20 films with (001) faces were calculated with r2SCAN in VASP 6.6.1. The table gives their density of states near the Fermi level and work function.

```
crystal,crystal structure,film,DOS within 0.2 eV of the Fermi level (states/eV per atom),work function (eV)
AgW2(001),Fmmm,13.9 Å,0.783,5.83
NbPt8(001),I4/mmm,3.9 Å,0.945,5.60
TiRuO4(001),P2_1/c,7.3 Å,0.417,5.57
HfCo4Ge6(001),I-42m,8.5 Å,0.501,5.06
ReW2(001),Fmmm,13.3 Å,0.867,4.98
AlAs(001),rock salt,10.5 Å,0.360,4.96
ScC(001),rock salt,4.6 Å,1.176,4.64
TiCu2(001),Cmcm,4.4 Å,0.635,4.57
GeSn(001),Pmma,"18.5 Å, H-capped",0.041,4.55
Ga2Cu(001),P4/mmm,5.8 Å,0.473,4.54
RuO2(001),rutile,7.7 Å,0.482,4.41
NbIrSi(001),Pnma,3.6 Å,0.863,4.23
Sr2AlO4(001),I4/mmm,12.4 Å,1.063,4.23
MnAl12(001),Im-3,11.1 Å,0.359,4.02
MgZn2(001),C2/c,9.6 Å,0.267,3.82
Nb3CN2(001),Immm,9.4 Å,0.454,3.31
LaSi(001),Pnma,6.0 Å,0.805,2.99
BaPtGe(001),P2_13,13.5 Å,0.389,2.90
Y(001),fcc,10.0 Å,2.231,2.66
YS(001),rock salt,21.8 Å,0.395,2.28
```

Knowing the density of states near the Fermi level of an entry says little about its work function in this table. AgW2(001) has the largest work function in the table, 5.83 eV, and YS(001) the smallest, 2.28 eV.